### A table of transverse speed of sound and density for crystals that contain phosphorus

For 10 crystals that contain phosphorus, we calculated the transverse speed of sound and density using PET-OMat-S as implemented in UPET 0.3.1, and the results are collected here.

```
crystal        structure  transverse speed of sound (km/s)  density (g/cm³)
K2NaAlP2            Ibam                              2.87              2.0
Mg3P2              P-3m1                              3.41              2.3
KMnP2S7               C2                              1.77              2.3
Al4AsP3            P-43m                              4.11              2.7
B4PN3                 Cm                              8.44              3.3
Al2InP2N           I-4m2                              3.43              3.7
Na6SbPTe8           Amm2                              1.13              4.3
Ga2In2As3P          Pmm2                              2.49              5.0
Co2P        antifluorite                              3.95              7.2
Ta3Nb3PN5             C2                              3.96             10.7
```

- The density is highest for Ta3Nb3PN5 (10.7 g/cm³) and lowest for K2NaAlP2 (2.0 g/cm³).
- Across these crystals, the transverse speed of sound gives little guide to the density.
- Co2P and Ta3Nb3PN5 have nearly the same transverse speed of sound (3.95 km/s and 3.96 km/s) but clearly different densities (7.2 g/cm³ and 10.7 g/cm³).